### Results for crystals with the rock-salt structure: transverse speed of sound, longitudinal speed of sound and Poisson's ratio

You'll find 9 crystals with the rock-salt structure listed below together with their transverse speed of sound, longitudinal speed of sound and Poisson's ratio, each calculated with PBE using CP2K 2026.2.

| crystal | transverse speed of sound (km/s) | longitudinal speed of sound (km/s) | Poisson's ratio |
|---|---|---|---|
| CrTe | 2.31 | 4.245 | 0.29 |
| AlN | 7.37 | 11.552 | 0.16 |
| WC | 3.37 | 6.239 | 0.29 |
| HfP | 2.89 | 5.098 | 0.26 |
| MgO | 5.93 | 9.461 | 0.18 |
| ZrGe | 2.66 | 5.117 | 0.31 |
| ZrC | 5.01 | 8.266 | 0.21 |
| NbC | 5.20 | 8.687 | 0.22 |
| TlI | 1.01 | 1.934 | 0.31 |

The transverse speed of sound is highest for AlN, at 7.37 km/s, and lowest for TlI, at 1.01 km/s. Broadly, the higher the transverse speed of sound, the higher the longitudinal speed of sound, though the rule is not strict. HfP goes against this: its transverse speed of sound is higher than that of ZrGe (2.89 km/s against 2.66 km/s), yet its longitudinal speed of sound is lower (5.098 km/s against 5.117 km/s).